Crystals of space group R32: maximum zone-centre phonon frequency without LO shift, effective electron mass and minimum optical phonon frequency

This table gives 12 crystals of space group R32 and their maximum zone-centre phonon frequency without LO shift, effective electron mass and minimum optical phonon frequency. All values come from PBE calculations run in VASP.

| crystal | max. phonon at Γ, no LO shift (cm⁻¹) | electron mass (mₑ) | min. optical phonon at Γ (cm⁻¹) |
|---|---|---|---|
| YInO3 | 561.7 | 0.325 | 128.7 |
| LuYO3 | 576.8 | 0.427 | 125.1 |
| GaInO3 | 598.0 | 0.164 | 123.4 |
| CdSnO3 | 601.3 | 0.135 | 74.0 |
| LuGaO3 | 602.9 | 0.304 | 114.1 |
| ZnSnO3 | 619.8 | 0.171 | 84.9 |
| ScGaO3 | 624.9 | 0.426 | 158.8 |
| YAlO3 | 679.4 | 0.475 | 123.7 |
| PbTiO3 | 682.0 | 0.440 | 21.9 |
| LaAl2BiO6 | 709.0 | 0.331 | −86.1 |
| SrHfAl2O6 | 761.9 | 0.623 | −225.0 |
| Sr2SiCO6 | 1362.0 | 0.674 | 71.7 |

The effective electron mass ranges from 0.135 mₑ for CdSnO3 to 0.674 mₑ for Sr2SiCO6. The table shows a tendency. The larger the effective electron mass, the higher the maximum zone-centre phonon frequency without LO shift, in most cases. Compare LuYO3 and ZnSnO3. The effective electron mass is 0.427 mₑ for LuYO3 and 0.171 mₑ for ZnSnO3. The maximum zone-centre phonon frequency without LO shift is 576.8 cm⁻¹ for LuYO3 and 619.8 cm⁻¹ for ZnSnO3. So LuYO3 has the larger effective electron mass but the lower maximum zone-centre phonon frequency without LO shift. Some frequencies in the table are negative. By convention, these are imaginary frequencies. Their presence shows that the structure is not stable in this form.